The table lists the mean nearest-neighbour distance and surface energy of 10 films with (110) faces, calculated with PET-OMat-S in UPET.

| crystal | crystal structure | film | mean nearest-neighbour distance (Å) | surface energy (J/m²) |
|---|---|---|---|---|
| EuB6(110) | Pm-3m | 11.7 Å | 1.87 | 2.64 |
| Pt3Ir(110) | P4/mmm | 5.9 Å | 2.71 | 2.07 |
| GeN2(110) | Pa-3 | 8.3 Å | 1.59 | 1.97 |
| NbAs(110) | I4_1md | 6.1 Å | 2.59 | 1.77 |
| Cu(110) | fcc | 7.6 Å | 2.49 | 1.70 |
| MoSiGe(110) | I4mm | 11.6 Å | 2.59 | 1.67 |
| AlCo2Rh(110) | Pmmm | 8.4 Å | 2.48 | 1.56 |
| Al2Ru(110) | antifluorite | 10.2 Å | 2.50 | 1.36 |
| NiSi2(110) | fluorite | 3.8 Å | 2.31 | 1.18 |
| AlP(110) | zinc blende | 11.7 Å | 2.36 | 0.89 |

The surface energy ranges from 0.89 J/m² for AlP(110) to 2.64 J/m² for EuB6(110). In this table the surface energy and the mean nearest-neighbour distance show no clear relation. For the 3 entries that contain aluminium, the mean surface energy comes to 1.27 J/m². The other entries average 1.86 J/m².